The 10 crystals of three elements in this table are compared by density of states near the Fermi level, maximum atomic spin moment and maximum atomic orbital moment. The calculations used r2SCAN+SOC and were run in VASP. The crystal structures were relaxed beforehand with r2SCAN.

```
crystal,DOS within 0.2 eV of the Fermi level (states/eV per atom),max. spin moment of an atom (μB),max. orbital moment of an atom (μB)
MnNi4Ge3 (Im-3m),0.399,3.9,0.01
MgTiPt2 (P4/mmm),0.392,0.5,0.01
CrAg2O2 (P-3m1),0.351,2.7,0.03
MnAlNi2 (Heusler),0.633,3.7,0.03
Fe2CoSi (F-43m),0.521,2.8,0.04
Al4CoNi3 (P4/mmm),0.356,1.0,0.04
Fe2CoGe (F-43m),0.662,2.8,0.05
InFeCo2 (Heusler),0.631,3.0,0.05
MnAlFe2 (Heusler),0.932,2.7,0.06
FeCo2Pb (Heusler),0.179,3.2,0.06
```

The density of states near the Fermi level ranges from 0.179 states/eV per atom for FeCo2Pb to 0.932 states/eV per atom for MnAlFe2. Here the maximum atomic orbital moment and the density of states near the Fermi level do not vary together in any recognizable way.